All values in the table are calculated results: the density of states near the Fermi level, mean nearest-neighbour distance, density and Fermi velocity of 6 crystals of space group Fmmm, obtained with AM05 in SIESTA 5.4.2.

```
crystal,DOS within 0.2 eV of the Fermi level (states/eV per atom),mean nearest-neighbour distance (Å),density (g/cm³),mean Fermi velocity (×10⁵ m/s)
NbMo2,0.533,2.705,9.85,7.855
WMo2,0.532,2.716,13.42,7.822
TaMo2,0.513,2.703,12.88,7.648
Fe2Co,0.792,2.411,8.62,3.491
Fe2Pd,0.816,2.570,9.60,3.437
MnFe2,1.170,2.390,8.65,3.053
```

WMo2 comes out with the highest density in the table, 13.42 g/cm³, while Fe2Co has the lowest, 8.62 g/cm³. When we compare the density with the mean nearest-neighbour distance, we see that a higher density usually comes with a larger mean nearest-neighbour distance. One case that goes against this is TaMo2 compared with NbMo2. With a density of 12.88 g/cm³ against 9.85 g/cm³, TaMo2 has the higher density, but its mean nearest-neighbour distance of 2.703 Å is smaller than the 2.705 Å of NbMo2. For the 3 crystals in the table that contain molybdenum, the mean density comes to 12.05 g/cm³. For all the others it is 8.96 g/cm³.